For 11 crystals of space group R-3m, the bulk modulus, Poisson's ratio and volume per atom given here were computed at the SevenNet-l3i5 level using SevenNet 0.13.0.

| crystal | bulk modulus (GPa) | Poisson's ratio | volume per atom (Å³) |
|---|---|---|---|
| Rb2Pb3Bi | 24.79 | 0.375 | 38.19 |
| Sn2SeS3 | 32.59 | 0.270 | 25.43 |
| MgS2 | 54.31 | 0.405 | 20.98 |
| CaPbF4 | 69.16 | 0.318 | 15.96 |
| Gd2SeO | 108.88 | 0.319 | 19.48 |
| NiRuGe4 | 129.68 | 0.472 | 16.20 |
| Mg4Cd3O7 | 146.86 | 0.307 | 11.30 |
| Mn3Ni3Ge2 | 155.81 | 0.392 | 11.47 |
| Hf2Sn3O10 | 158.22 | 0.342 | 11.26 |
| InFe6Si | 160.12 | 0.407 | 12.51 |
| CoCu | 201.20 | 0.344 | 11.47 |

There is a general tendency for the bulk modulus to decrease as the volume per atom increases, with some departures from it. One departure concerns InFe6Si and Mg4Cd3O7. The volume per atom is 12.51 Å³ for InFe6Si and 11.30 Å³ for Mg4Cd3O7, while the bulk modulus is 160.12 GPa and 146.86 GPa respectively, so the bulk modulus of InFe6Si is higher despite the larger volume per atom. Among the crystals listed, CoCu has the highest bulk modulus, at 201.20 GPa, while Rb2Pb3Bi has the lowest, at 24.79 GPa.